Calculated Fermi velocity, minimum optical phonon frequency and maximum zone-centre phonon frequency without LO shift of crystals of three elements

Below are 10 crystals of three elements with their Fermi velocity, minimum optical phonon frequency and maximum zone-centre phonon frequency without LO shift. We computed them with LDA, using VASP.

<table>
<tr><th>crystal</th><th>structure</th><th>mean Fermi velocity (×10⁵ m/s)</th><th>min. optical phonon at Γ (cm⁻¹)</th><th>max. phonon at Γ, no LO shift (cm⁻¹)</th></tr>
<tr><td>TiNbC2</td><td>P-6m2</td><td>5.877</td><td>287.9</td><td>683</td></tr>
<tr><td>HfVSi2</td><td>Pmmm</td><td>3.900</td><td>−72.3</td><td>390</td></tr>
<tr><td>NbAl2Ni</td><td>I-4m2</td><td>2.933</td><td>132.6</td><td>378</td></tr>
<tr><td>Al2CoCu</td><td>P4/mmm</td><td>4.575</td><td>158.7</td><td>374</td></tr>
<tr><td>TiNbMo2</td><td>Heusler</td><td>5.274</td><td>185.5</td><td>279</td></tr>
<tr><td>FeNi2Pt</td><td>Pmmm</td><td>2.506</td><td>121.5</td><td>260</td></tr>
<tr><td>AlCuAg</td><td>half-Heusler</td><td>11.652</td><td>180.4</td><td>251</td></tr>
<tr><td>TaCo2Ir</td><td>P4/mmm</td><td>3.179</td><td>127.7</td><td>249</td></tr>
<tr><td>NbCo2Ir</td><td>P4/mmm</td><td>3.274</td><td>150.7</td><td>245</td></tr>
<tr><td>Pt2WMo</td><td>P4/mmm</td><td>4.262</td><td>95.9</td><td>227</td></tr>
</table>

The minimum optical phonon frequency and the Fermi velocity mostly go together: a higher minimum optical phonon frequency usually means a higher Fermi velocity. Not all crystals follow this. NbAl2Ni has a higher minimum optical phonon frequency than HfVSi2, 132.6 cm⁻¹ against −72.3 cm⁻¹. Its Fermi velocity, 2.933 ×10⁵ m/s, is still lower than the 3.900 ×10⁵ m/s of HfVSi2.

The highest Fermi velocity is found for AlCuAg (11.652 ×10⁵ m/s), the lowest Fermi velocity for FeNi2Pt (2.506 ×10⁵ m/s). The 3 crystals that contain aluminium have a mean Fermi velocity of 6.387 ×10⁵ m/s. For the others, the mean is 4.039 ×10⁵ m/s. Negative values in this table mark imaginary phonon frequencies. Where one appears, the structure is not stable in this form.